Point defects in crystals that contain silicon: outward shift of the neighbours, density of states near the Fermi level and defect formation energy

We ran PBEsol calculations in the unnamed code on 18 point defects in crystals that contain silicon, and the table shows the resulting outward shift of the neighbours, density of states near the Fermi level and defect formation energy.

| crystal | crystal structure | defect | mean outward shift of neighbours (Å) | DOS within 0.4 eV of the Fermi level (states/eV per atom) | defect formation energy (eV) |
|---|---|---|---|---|---|
| WSiGe | Cm | W vacancy (next to 8 Ge and 2 Si), cell of 35 atoms | -0.05 | 0.193 | 1.78 |
| W4Si5Ge3 | Cm | Si-on-Ge antisite (site 1 of 3), cell of 36 atoms | -0.02 | 0.175 | -0.66 |
| Ir4SiGe3 | R3 | Si-on-Ge antisite, cell of 32 atoms | -0.03 | 0.202 | -0.90 |
| HfTiIr2Si4 | Pm | Si vacancy (site 4 of 4), cell of 31 atoms | -0.09 | 0.543 | 0.42 |
| Si3Sn | R-3m | Si vacancy (next to 4 Si), cell of 31 atoms | -0.24 | 0.181 | 3.07 |
| SiGe2Pb | P3m1 | Si vacancy, cell of 35 atoms | -0.42 | 0.219 | -0.17 |
| CoSi2 | fluorite | Co-on-Si antisite, cell of 24 atoms | -0.01 | 0.412 | 0.30 |
| Cu2SiTe3 | Imm2 | Si-on-Te antisite (next to 2 Cu and 2 Si), cell of 30 atoms | -0.24 | 0.288 | 0.87 |
| Si3Ge7C4 | R3m | Ge vacancy (site 3 of 7), cell of 41 atoms | 0.36 | 0.234 | 2.28 |
| BaSi2 | CdI2 type | Ba-on-Si antisite, cell of 54 atoms | 0.14 | 0.393 | 4.09 |
| Pt8Si3Ge | P2/m | Si vacancy (site 1 of 2), cell of 23 atoms | -0.05 | 0.322 | 3.01 |
| Ti8Si7Ge | C2/m | Si vacancy (site 4 of 5), cell of 31 atoms | -0.01 | 0.673 | 2.31 |
| ThPt2Si2 | Immm | Si-on-Pt antisite, −1.2% biaxial strain in the (100) plane, cell of 25 atoms | 0.07 | 0.428 | 1.60 |
| NiPtSi2 | Pmc2_1 | Si-on-Ni antisite, cell of 32 atoms | 0.05 | 0.301 | 3.05 |
| TiCo2NiSi5 | Imm2 | Ti vacancy, cell of 35 atoms | -0.04 | 0.437 | 2.92 |
| HfNi2Si2 | I4/mmm | Hf vacancy, cell of 24 atoms | 0.00 | 0.588 | 4.09 |
| Ti3NbSi4 | Pmmm | Nb-on-Ti antisite (next to 8 Si and 4 Ti), cell of 32 atoms | 0.02 | 0.603 | 0.37 |
| ThCoSi3 | I4mm | Co vacancy, cell of 24 atoms | -0.08 | 0.422 | 3.04 |

We could not find any clear connection between the density of states near the Fermi level and the defect formation energy in these crystals. Splitting the table helps here: the 3 crystals that contain nickel reach a mean defect formation energy of 3.35 eV, and the remaining ones 1.43 eV. All defects here are neutral, and the energies are given for atoms exchanged with the pure elements.